**A survey of volume per atom and density in crystals that contain tellurium**

Calculations with CHGNet 0.3.0 in the chgnet package supplied the volume per atom and density for the 16 crystals that contain tellurium listed here. Mean atomic masses follow from the chemical formulas and are therefore not computed quantities.

| crystal | volume per atom (Å³) | density (g/cm³) | mean atomic mass (u) |
|---|---|---|---|
| Li3Fe3TeO8 (R-3m) | 10.90 | 4.51 | 30 |
| TeO3 (R-3c) | 11.98 | 6.08 | 44 |
| MoTeO6 (P4/mbm) | 13.74 | 4.83 | 40 |
| BeTeO4 (I-4) | 15.14 | 3.67 | 33 |
| FeTe (NiAs type) | 18.39 | 8.28 | 92 |
| BeTe (zinc blende) | 22.52 | 5.04 | 68 |
| LaCuTeS (P2_1/c) | 23.94 | 6.28 | 91 |
| Ge2TeS (P4/mmm) | 23.98 | 5.28 | 76 |
| Ge2SnTeSe2 (P3m1) | 26.41 | 5.76 | 92 |
| Sn2TeS (P4/mmm) | 28.55 | 5.77 | 99 |
| Zn2Hg2Te2SeS (P3m1) | 29.24 | 6.38 | 112 |
| Pb4TeSe3 (Pm-3m) | 31.27 | 7.92 | 149 |
| SnPb2Te2Se (Imm2) | 32.77 | 7.33 | 145 |
| CdHgTeSe (R3m) | 33.22 | 6.49 | 130 |
| Mg2ZnCd2HgTe6 (C2) | 34.49 | 5.24 | 109 |
| SrTe (rock salt) | 37.65 | 4.75 | 108 |

Crystals with a higher mean atomic mass tend, on the whole, to have a larger volume per atom as well. The trend fails for Pb4TeSe3 against SrTe: Pb4TeSe3 leads in mean atomic mass (149 u against 108 u), but its volume per atom is smaller (31.27 Å³ against 37.65 Å³). A mean volume per atom of 12.94 Å³ is found for the 4 entries that contain oxygen, compared with 28.54 Å³ for the rest.